Below are 6 crystals of space group P4/mmm that contain oxygen with their density and minimum optical phonon frequency. All values were calculated with PBEsol using VASP.

```
crystal,density (g/cm³),min. optical phonon at Γ (cm⁻¹)
Ba3ZnP2O,4.371,-127.14
Ba4Zr3SnO12,6.498,59.03
HfGe2SnO6,6.822,-232.85
CsLiTa2O6,7.667,-209.85
HfTiO4,8.144,-305.85
HfGeO4,8.771,-551.89
```

The highest density in the table belongs to HfGeO4 (8.771 g/cm³), the lowest to Ba3ZnP2O (4.371 g/cm³). On the whole, as density rises, minimum optical phonon frequency falls, with some departures. Compare Ba4Zr3SnO12 with Ba3ZnP2O: density 6.498 g/cm³ against 4.371 g/cm³, minimum optical phonon frequency 59.03 cm⁻¹ against -127.14 cm⁻¹. The density of Ba4Zr3SnO12 is higher, yet its minimum optical phonon frequency is higher. For the 3 crystals that contain hafnium, the mean density is 7.912 g/cm³, against 6.179 g/cm³ for the others. The table reports imaginary phonon frequencies as negative values. If one occurs, the structure is not stable in the form considered.